# Point defects in crystals that contain carbon: change in volume per atom and distance to the site's neighbours

For 9 point defects in crystals that contain carbon, we collect here the change in volume per atom and distance to the site's neighbours as obtained from r2SCAN calculations carried out in GPAW 26.7.0.

| crystal | crystal structure | defect | change in volume (%) | mean distance to neighbours (Å) |
|---|---|---|---|---|
| Ti3SiC2 | P6_3/mmc | 25% N | -1.566 | 2.128 |
| TaSi3C4 | P3m1 | 12.5% N | -1.117 | 2.038 |
| HfNbC2 | R-3m | Mo-doped, cell of 28 atoms | -0.604 | 2.250 |
| GaMo2C | P6_3/mmc | 25% W | 0.124 | 2.112 |
| Si2GeC | P3m1 | 6.25% Ga | 0.210 | 2.160 |
| Si2Ge2SnC | P3m1 | 25% Ga | 0.784 | 2.443 |
| WSiC2 | P3m1 | 16.7% Sc | 1.993 | 2.142 |
| HfSiC2 | P3m1 | 5.56% P | 2.918 | 2.359 |
| GeC | zinc blende | 25% P | 16.211 | 2.319 |

The largest distance to the site's neighbours in the table belongs to Si2Ge2SnC with 25% Ga (2.443 Å), and the smallest to TaSi3C4 with 12.5% N (2.038 Å). A larger change in volume per atom generally goes along with a larger distance to the site's neighbours in this set. Not every pair follows this pattern. Although WSiC2 with 16.7% Sc has a larger change in volume per atom than Mo-doped HfNbC2, 1.993 % versus -0.604 %, its distance to the site's neighbours of 2.142 Å is smaller than that of Mo-doped HfNbC2, which is 2.250 Å. Another exception is found in GeC with 25% P and Si2Ge2SnC with 25% Ga. Here GeC with 25% P has the larger change in volume per atom, 16.211 % against 0.784 % for Si2Ge2SnC with 25% Ga, while its distance to the site's neighbours of 2.319 Å is smaller than that of Si2Ge2SnC with 25% Ga, which is 2.443 Å. The mean distance to the site's neighbours is 2.307 Å among the 3 crystals that contain germanium and 2.171 Å among the remaining ones.